We calculated density and volume per atom for 11 crystals of space group Cm that contain palladium. The method was r2SCAN and the program was VASP. The results are collected in the table below. The mean atomic mass follows from the formula alone. No calculation of the crystal is needed for it.

```json
[
  {"crystal": "CoNi2PdSi8", "mean atomic mass (u)": 42, "density (g/cm³)": 5.215, "volume per atom (Å³)": 13.47},
  {"crystal": "Ni7PdSi8", "mean atomic mass (u)": 46, "density (g/cm³)": 6.264, "volume per atom (Å³)": 12.29},
  {"crystal": "Ni5Pd3B4", "mean atomic mass (u)": 55, "density (g/cm³)": 8.640, "volume per atom (Å³)": 10.51},
  {"crystal": "Al4CoPd4", "mean atomic mass (u)": 66, "density (g/cm³)": 7.853, "volume per atom (Å³)": 13.92},
  {"crystal": "NiPd7B4", "mean atomic mass (u)": 71, "density (g/cm³)": 9.473, "volume per atom (Å³)": 12.37},
  {"crystal": "Zr4HfPd2WSi8", "mean atomic mass (u)": 73, "density (g/cm³)": 7.410, "volume per atom (Å³)": 16.31},
  {"crystal": "NbPdW2Si5", "mean atomic mass (u)": 79, "density (g/cm³)": 9.153, "volume per atom (Å³)": 14.26},
  {"crystal": "Zr2Zn5Pd5", "mean atomic mass (u)": 87, "density (g/cm³)": 8.977, "volume per atom (Å³)": 16.05},
  {"crystal": "Pd6Pt2SiGe7", "mean atomic mass (u)": 98, "density (g/cm³)": 10.118, "volume per atom (Å³)": 16.05},
  {"crystal": "PdWSi", "mean atomic mass (u)": 106, "density (g/cm³)": 12.194, "volume per atom (Å³)": 14.45},
  {"crystal": "NiPd2Sn4", "mean atomic mass (u)": 107, "density (g/cm³)": 8.961, "volume per atom (Å³)": 19.76}
]
```

NiPd2Sn4 has the largest volume per atom in the table, 19.76 Å³. At the other end, Ni5Pd3B4 has the smallest volume per atom, 10.51 Å³. On the whole, a higher mean atomic mass goes with a larger volume per atom in this table. A few crystals may not follow this. Not every pair fits. Compare PdWSi (mean atomic mass 106 u, volume per atom 14.45 Å³) with Zr4HfPd2WSi8 (mean atomic mass 73 u, volume per atom 16.31 Å³). The mean atomic mass is higher for PdWSi, and yet the volume per atom is smaller.